Table of volume per atom, formation energy and density for crystals of two elements

This data set lists the volume per atom, formation energy and density of 10 crystals of two elements. All values were calculated with LDA in Quantum ESPRESSO.

| crystal | structure | volume per atom (Å³) | formation energy (eV/atom) | density (g/cm³) |
|---|---|---|---|---|
| TaAu3 | P4/mmm | 16.54 | -0.12 | 19.377 |
| WC | rock salt | 10.08 | 0.19 | 16.134 |
| Cu3Ir | Cu3Au type | 11.74 | 0.12 | 13.535 |
| Ag2F | CdI2 type | 13.61 | -0.77 | 9.549 |
| InN | rock salt | 12.17 | -0.04 | 8.789 |
| MoTe2 | P6_3/mmc | 24.15 | -0.25 | 8.048 |
| Ti2O | CdI2 type | 11.59 | -2.12 | 5.336 |
| VSi | Cmmm | 12.30 | -0.38 | 5.332 |
| BAs | zinc blende | 13.37 | -0.02 | 5.322 |
| Si11Sn | C2 | 20.57 | 0.04 | 2.877 |

Of the crystals listed, Ti2O has the lowest formation energy (-2.12 eV/atom) and WC the highest (0.19 eV/atom). Sorting by volume per atom does not bring the values of formation energy into any recognisable order. For Cu3Ir and Ti2O, the volume per atom is much the same, 11.74 Å³ as against 11.59 Å³. The formation energy is not: 0.12 eV/atom for Cu3Ir and -2.12 eV/atom for Ti2O.